Films with (110) faces: maximum atomic spin moment and density of states near the Fermi level

For 10 films with (110) faces, I give the maximum atomic spin moment and density of states near the Fermi level below. These are calculated values, obtained with LDA as implemented in FLEUR. I used structures that had already been relaxed with PBEsol.

\begin{tabular}{lrrrr}
\hline
crystal & crystal structure & film & max. spin moment of an atom (μB) & DOS within 0.2 eV of the Fermi level (states/eV per atom) \\
\hline
AlCoAgIr(110) & – & 8 Å, Ag at the surface & 1.22 & 1.082 \\
AlFe(110) & CsCl type & 6.0 Å & 1.52 & 1.311 \\
Fe5Ru2(110) & – & 14 Å, Ru at the surface & 2.18 & 1.172 \\
FeNi(110) & P4/mmm & 7.0 Å & 2.81 & 1.125 \\
GdYN2(110) & P4/mmm & 9.8 Å & 6.89 & 0.017 \\
MnZn(110) & CsCl type & 6.2 Å & 3.16 & 0.937 \\
CoNi(110) & P4/mmm & 10.3 Å & 1.83 & 1.313 \\
TiMnCo2(110) & – & 8 Å, Mn at the surface & 3.34 & 0.762 \\
Co3Ni2Ru(110) & Pmmm & 8.1 Å & 1.66 & 1.555 \\
MnAl2Fe(110) & P4/mmm & 8.1 Å & 2.64 & 0.995 \\
\hline
\end{tabular}

The largest maximum atomic spin moment in the table belongs to GdYN2(110), at 6.89 μB, and the smallest to AlCoAgIr(110), at 1.22 μB. The maximum atomic spin moment and the density of states near the Fermi level tend to move in opposite directions in this table. CoNi(110) and AlCoAgIr(110) do not fit the tendency. With 1.83 μB against 1.22 μB, CoNi(110) has the larger maximum atomic spin moment, while its density of states near the Fermi level of 1.313 states/eV per atom is higher than the 1.082 states/eV per atom of AlCoAgIr(110).